We consider 11 point defects in crystals that contain selenium. Their change in volume per atom and distance to the site's neighbours were computed in the unnamed code at the rVV10 level and are listed below.

```
crystal      crystal structure                      defect  change in volume (%)  mean distance to neighbours (Å)
GeBi2Sb2Se7               P3m1  Pb-doped, cell of 36 atoms                  0.03                           3.0821
MoSe2                 P6_3/mmc                    12.5% Au                  2.04                           2.7189
Pd2Se3S                   P2_1                    16.7% Bi                 −0.36                           2.7122
TiSnSeS3                  P3m1  Zr-doped, cell of 36 atoms                  1.13                           2.6475
TaSe2                      R3m  As-doped, cell of 24 atoms                 −0.38                           2.6094
ZrMoSe4                  P-6m2   P-doped, cell of 24 atoms                 −1.30                           2.5577
NbWSe4                   P-6m2  Cr-doped, cell of 24 atoms                 −1.14                           2.5442
HgSe                    P3_221  Mn-doped, cell of 24 atoms                 −1.80                           2.5302
GeSe                      Pnma                    6.25% Pt                 −0.80                           2.4839
GaSe                     P-6m2  Cu-doped, cell of 32 atoms                 −1.48                           2.3892
WMoSe4                   P-6m2   N-doped, cell of 24 atoms                 −1.36                           2.0095
```

The distance to the site's neighbours reaches its maximum for Pb-doped GeBi2Sb2Se7 and its minimum for N-doped WMoSe4. The two values are 3.0821 Å and 2.0095 Å. Crystals with a larger distance to the site's neighbours tend to have a larger change in volume per atom as well. The rule is not strict. Compare P-doped ZrMoSe4 and GeSe with 6.25% Pt. The distance to the site's neighbours of P-doped ZrMoSe4 is larger, at 2.5577 Å against 2.4839 Å. Yet its change in volume per atom is smaller: −1.30 % against −0.80 %. Another exception appears when Mn-doped HgSe is compared with N-doped WMoSe4. Mn-doped HgSe has a larger distance to the site's neighbours (2.5302 Å against 2.0095 Å). Its change in volume per atom is still smaller (−1.80 % against −1.36 %).